This page collects 14 crystals that contain tellurium together with their mean nearest-neighbour distance and density, which we calculated with SevenNet-l3i5+D3(BJ) using SevenNet. While the other values are calculated, the mean atomic mass is read off from the composition given by the formula.

| crystal | structure | mean nearest-neighbour distance (Å) | mean atomic mass (u) | density (g/cm³) |
|---|---|---|---|---|
| MgTe | zinc blende | 2.7765 | 76.0 | 3.827 |
| MgCd2Te2Se | P3m1 | 2.7019 | 97.2 | 5.051 |
| MgIn2Te4 | I-4 | 2.8075 | 109.2 | 5.266 |
| TeSe5 | C2 | 2.4746 | 87.1 | 5.474 |
| ZnTe | zinc blende | 2.6398 | 96.5 | 5.657 |
| AlInCu2Te4 | I-4 | 2.5994 | 97.4 | 5.721 |
| ZnCd2Te3 | P3m1 | 2.7372 | 112.2 | 5.729 |
| CdTe | zinc blende | 2.8260 | 120.0 | 5.735 |
| PbTe | zinc blende | 3.1286 | 167.4 | 5.896 |
| BiSb3Te4Se2 | Cm | 2.9769 | 124.3 | 6.847 |
| Bi2Sb2Te2Se3S | Cm | 2.8523 | 118.6 | 6.968 |
| BiAsTeSe2 | R3m | 2.8129 | 113.9 | 7.188 |
| Bi4Te2Se3S | Pm | 2.9045 | 136.0 | 7.586 |
| W2TeS3 | P3m1 | 2.4675 | 98.6 | 8.588 |

PbTe shows the largest mean nearest-neighbour distance in this set, 3.1286 Å, and W2TeS3 the smallest, 2.4675 Å. Sorting the table by mean atomic mass shows the mean nearest-neighbour distance mostly rising with it, so crystals with a higher mean atomic mass usually have a larger mean nearest-neighbour distance. One exception to this is W2TeS3, which has a higher mean atomic mass than MgTe (98.6 u against 76.0 u), yet its mean nearest-neighbour distance of 2.4675 Å is smaller than the 2.7765 Å of MgTe.